The table lists density of states near the Fermi level and net spin moment per atom for 15 films that contain iron, calculated with PBEsol in VASP. All crystal structures had first been relaxed with PBE.

```
crystal,crystal structure,film,DOS within 0.2 eV of the Fermi level (states/eV per atom),net moment per atom (μB)
V3Al2Fe5(110),–,"10 Å, Al at the surface",0.6,0.180
FeCo(110),CsCl type,12.1 Å,0.7,2.247
Fe3C2(110),I4/mmm,8.0 Å,0.7,0.714
FeCoNi2Si4(110),–,"9 Å, Fe at the surface",0.7,0.172
FeRh(110),CsCl type,6.4 Å,0.9,2.108
Fe2As(100),P4/nmm,9.2 Å,0.9,1.421
Fe3Si(110),Fm-3m,5.9 Å,1.0,1.552
FeCoPd(100),I4mm,4.3 Å,1.0,1.751
FeMo(110),–,"9 Å, Fe at the surface",1.1,1.271
Fe3CoNiPt(010),Amm2,7.4 Å,1.1,1.873
Fe3CoNiPd(010),Amm2,5.6 Å,1.1,1.938
Fe3Ru2(110),–,"10 Å, Ru at the surface",1.2,1.495
FeSb(11-20),NiAs type,8.0 Å,1.4,0.956
Fe3Ni2(0001),R-3m,8.2 Å,1.4,1.980
Ti2Fe(001),–,"12 Å, Fe at the surface",1.8,0.659
```

In this table, density of states near the Fermi level and net spin moment per atom show no clear relation. Of all entries, FeCo(110) has the largest net spin moment per atom (2.247 μB) and FeCoNi2Si4(110) the smallest (0.172 μB).